Crystals that contain silicon: refractive index at 193 nm, onset of strong absorption, median optical transition energy and extinction coefficient at 193 nm

The table lists the refractive index at 193 nm, onset of strong absorption, median optical transition energy and extinction coefficient at 193 nm of 7 crystals that contain silicon. All values were calculated with r2SCAN+D3(BJ) in VASP 6.6.1.

```
crystal           refractive index at 193 nm  onset of absorption above 10 per μm (eV)  median optical transition energy (eV)  extinction coefficient at 193 nm
SiSbTe3 (R-3)                          1.410                                      1.38                                  2.682                               2.1
SiSbTe2S (P1)                          1.521                                      1.56                                  2.986                               1.9
SiS2 (CdI2 type)                       3.587                                      4.10                                  6.906                               1.9
Si2Sb2Te3S3 (P1)                       1.645                                      1.69                                  3.209                               1.9
Si2Sb2TeS5 (P1)                        1.796                                      1.91                                  3.794                               1.7
SiSbS3 (R-3)                           1.614                                      2.13                                  4.151                               1.4
SiO2 (CdI2 type)                       1.827                                      8.70                                 15.329                               0.0
```

In this table, the median optical transition energy and the onset of strong absorption give the same ranking without exception. Among the crystals that contain tellurium, 4 in all, the mean median optical transition energy is 3.168 eV. Among the remaining ones it is 8.795 eV. SiO2 has the highest median optical transition energy here, 15.329 eV. SiSbTe3 has the lowest, 2.682 eV.